**Calculated mean nearest-neighbour distance and effective electron mass of crystals of space group P4/nmm**

The table below gives the mean nearest-neighbour distance and effective electron mass of 7 crystals of space group P4/nmm, all calculated with LDA in Quantum ESPRESSO 7.5.

```
crystal	mean nearest-neighbour distance (Å)	electron mass (mₑ)
LiHO	1.292	0.68
CaClF	2.490	0.59
RbLiSe	2.849	0.25
BaHI	2.908	0.44
KMgSb	3.087	0.27
RbLiS	2.731	0.31
CrAg3BrO4	2.008	1.71
```

There is a general tendency for the mean nearest-neighbour distance to be smaller in crystals with a larger effective electron mass. Compared with RbLiSe, BaHI has the larger effective electron mass (0.44 mₑ against 0.25 mₑ) and yet the larger mean nearest-neighbour distance (2.908 Å against 2.849 Å). The effective electron mass ranges from 0.25 mₑ for RbLiSe to 1.71 mₑ for CrAg3BrO4.